We calculated the work function and density of states near the Fermi level of 6 films with (10-10) faces. The method was PBEsol, and the program was VASP 6.6.1. We did not relax the structures again. They had been relaxed with LDA before.

```
crystal,crystal structure,film,work function (eV),DOS within 0.2 eV of the Fermi level (states/eV per atom)
NiPd(10-10),R-3m,6.1 Å,5.056,1.6
Ru(10-10),hcp,11.6 Å,4.911,1.1
TiS(10-10),NiAs type,8.3 Å,3.945,1.1
ScRuGe(10-10),P-62m,5.9 Å,3.911,0.8
GeSn(10-10),NiAs type,10.1 Å,4.064,0.4
ZrN(10-10),NiAs type,8.2 Å,3.423,0.4
```

The work function and the density of states near the Fermi level tend to rise together. A larger work function usually comes with a higher density of states near the Fermi level. Compare GeSn(10-10) and ScRuGe(10-10): work function 4.064 eV and 3.911 eV, density of states near the Fermi level 0.4 states/eV per atom and 0.8 states/eV per atom. Here the crystal with the larger work function has the lower density of states near the Fermi level, against the trend.